Calculated values of outward shift of the neighbours and maximum shift of a host atom for silicon vacancies

The table lists the outward shift of the neighbours and maximum shift of a host atom of 17 silicon vacancies, calculated with PBEsol in VASP.

```
crystal     crystal structure                                                               defect  mean outward shift of neighbours (Å)  max. shift of a host atom (Å)
Si3Ge2                   Imm2                 Si vacancy (next to 1 Ge and 3 Si), cell of 29 atoms                                −0.538                           2.14
Si13Ge                    R3m                          Si vacancy (site 2 of 13), cell of 41 atoms                                −0.483                           1.13
Y3Si2F                  P-4m2                                         Si vacancy, cell of 23 atoms                                −0.117                           0.84
Si3Sn                   P-4m2                          Si vacancy (next to 4 Si), cell of 31 atoms                                −0.455                           0.51
CaSi2                    R-3m                           Si vacancy (site 1 of 2), cell of 23 atoms                                −0.429                           0.46
Si5Ge2                    R3m                          Si vacancy (site 1 of 10), cell of 41 atoms                                −0.375                           0.45
Si5C                     P3m1                           Si vacancy (site 1 of 5), cell of 23 atoms                                −0.380                           0.45
Si3Ge4                    R3m                           Si vacancy (site 2 of 6), cell of 41 atoms                                −0.354                           0.40
SiC                       R3m                           Si vacancy (site 3 of 5), cell of 39 atoms                                 0.256                           0.32
Si2GeSnO8                Pmmm                           Si vacancy (site 2 of 2), cell of 35 atoms                                 0.174                           0.24
WSiC2                    P3m1                                         Si vacancy, cell of 35 atoms                                 0.202                           0.23
Pd2Si                   P-62m                           Si vacancy (site 2 of 2), cell of 26 atoms                                −0.047                           0.22
SiO2                   rutile                                         Si vacancy, cell of 23 atoms                                 0.107                           0.14
ZrTi3Si3Ge                 Pm                           Si vacancy (site 2 of 3), cell of 31 atoms                                −0.021                           0.12
Ni3Si                  P4/mmm  Si vacancy, +2% biaxial strain in the (001) plane, cell of 31 atoms                                 0.011                           0.08
LaNi2Si                  R-3m                                         Si vacancy, cell of 31 atoms                                −0.040                           0.04
Pt2Si                  I4/mmm                                         Si vacancy, cell of 23 atoms                                −0.043                           0.04
```

The outward shift of the neighbours mostly fell as the maximum shift of a host atom rose across the table. Against this, the Si vacancy in SiC had a larger maximum shift of a host atom than the Si vacancy in Pt2Si (0.32 Å and 0.04 Å), while its outward shift of the neighbours was larger (0.256 Å and −0.043 Å).